This entry gives the calculated product of resistivity and mean free path, basal-plane Drude plasma energy and c-axis phonon-limited resistivity at 300 K for 9 crystals that contain cadmium, obtained with PBEsol in the unnamed plane-wave code.

```
crystal   structure  resistivity × mean free path (×10⁻¹⁶ Ω m²)  basal-plane Drude plasma energy (eV)  c-axis phonon-limited resistivity at 300 K (μΩ cm)
SrCdGe        P-6m2                                        26.6                                   3.2                                                95.6
SrCdSi        P-6m2                                        26.2                                   3.4                                                82.8
NaCdSi       P4/nmm                                        17.3                                   5.3                                                51.2
LaCd2Ge2      P-3m1                                        15.4                                   4.6                                                18.8
InCd2N         R-3m                                        14.8                                   5.6                                                60.0
HfCd3        I4/mmm                                        11.9                                   4.6                                                37.3
CdPt         P4/mmm                                        10.8                                   6.6                                                 2.6
CdAg2Au       P-3m1                                        10.3                                   7.8                                                 3.8
CdAg2          R-3m                                        10.1                                   7.9                                                 3.3
```

Of all entries, SrCdGe has the highest c-axis phonon-limited resistivity at 300 K (95.6 μΩ cm) and CdPt the lowest c-axis phonon-limited resistivity at 300 K (2.6 μΩ cm). A larger product of resistivity and mean free path generally goes along with a higher c-axis phonon-limited resistivity at 300 K in this table, although the trend is not strict. NaCdSi runs against this trend. Its product of resistivity and mean free path is larger than that of InCd2N (17.3 ×10⁻¹⁶ Ω m² against 14.8 ×10⁻¹⁶ Ω m²), yet its c-axis phonon-limited resistivity at 300 K is lower (51.2 μΩ cm against 60.0 μΩ cm).